Films with (11-20) faces: mean nearest-neighbour distance and surface energy

Here we give the mean nearest-neighbour distance and surface energy of 15 films with (11-20) faces. The values come from SevenNet-l3i5 calculations in SevenNet.

```
crystal            crystal structure    film  mean nearest-neighbour distance (Å)  surface energy (J/m²)
ZnSiN2(11-20)                    R3m   7.6 Å                                 1.77                   1.09
LaAgO2(11-20)                   R-3m   3.8 Å                                 2.08                   0.52
TaNb3N4(11-20)                 P-6m2   4.5 Å                                 2.07                   1.70
Al2O3(11-20)                     R-3   9.6 Å                                 1.82                   1.62
AlGa2In2P5(11-20)                R3m   6.0 Å                                 2.39                   0.67
NbP(11-20)                   WC type   6.6 Å                                 2.51                   2.11
W2MoN3(11-20)                  P-6m2   4.3 Å                                 2.08                   1.63
Ca2BrN(11-20)                   R-3m   5.5 Å                                 2.48                   0.74
Ta2AsP(11-20)                  P-6m2  10.1 Å                                 2.54                   1.86
HfSe(11-20)                  WC type   8.7 Å                                 2.71                   1.05
Ni2Pd(11-20)               CdI2 type   5.2 Å                                 2.41                   1.84
Al4CoRu(11-20)                  R-3m   4.0 Å                                 2.34                   1.34
HfTiCN(11-20)                    R3m   4.7 Å                                 2.10                   3.06
Al3Ir(11-20)                    R-3m   8.6 Å                                 2.53                   1.18
SiC3(11-20)                      R3m   4.3 Å                                 1.54                   1.27
```

In this table, the surface energy and the mean nearest-neighbour distance show no clear relation. The mean nearest-neighbour distance ranges from 1.54 Å for SiC3(11-20) to 2.71 Å for HfSe(11-20).